### Calculated minimum optical phonon frequency, formation energy and elastic constant C44 for crystals of space group P-3m1 that contain tellurium

We calculated minimum optical phonon frequency, formation energy and elastic constant C44 for 14 crystals of space group P-3m1 that contain tellurium with PET-OMat-S, using UPET 0.3.1. The table gives the results.

| crystal | min. optical phonon at Γ (cm⁻¹) | formation energy (eV/atom) | C44 (GPa) |
|---|---|---|---|
| MnFeTe2 | 137.11 | −0.026 | 44.8 |
| FeNiTe2 | 89.19 | −0.045 | 39.3 |
| CrCuTe2 | 57.99 | −0.086 | 14.8 |
| Mn3ZnTe4 | 41.08 | −0.125 | 10.6 |
| Mn3HgTe4 | 15.07 | −0.140 | 4.3 |
| Mn3CdTe4 | 40.49 | −0.144 | 9.1 |
| Ni5Te8 | 61.98 | −0.221 | 27.3 |
| PdPtTe4 | 32.95 | −0.386 | 23.1 |
| NaLiIn2Te2 | 54.34 | −0.390 | 10.9 |
| CdPb2Te2Se | 33.34 | −0.418 | 15.3 |
| CaMn3Te4 | 50.28 | −0.466 | 22.2 |
| TiPdTe4 | 20.82 | −0.487 | 11.1 |
| ScAuTe2 | 36.68 | −0.684 | 3.3 |
| Mg3Te2Se | 59.39 | −0.931 | 33.7 |

MnFeTe2 has the highest elastic constant C44 in the table, 44.8 GPa. The lowest elastic constant C44, 3.3 GPa, belongs to ScAuTe2. A higher minimum optical phonon frequency generally goes with a higher elastic constant C44 in this set.

Against this tendency, NaLiIn2Te2 has a higher minimum optical phonon frequency than PdPtTe4 (54.34 cm⁻¹ against 32.95 cm⁻¹) and still a lower elastic constant C44 (10.9 GPa against 23.1 GPa). The tendency also fails for Mn3ZnTe4 and CdPb2Te2Se. With minimum optical phonon frequency values of 41.08 cm⁻¹ and 33.34 cm⁻¹, Mn3ZnTe4 has the higher minimum optical phonon frequency, yet its elastic constant C44, 10.6 GPa, is lower than that of CdPb2Te2Se, 15.3 GPa. The elastic constant C44 decreases at every step down the group: Mn3ZnTe4 10.6 GPa, Mn3CdTe4 9.1 GPa, Mn3HgTe4 4.3 GPa.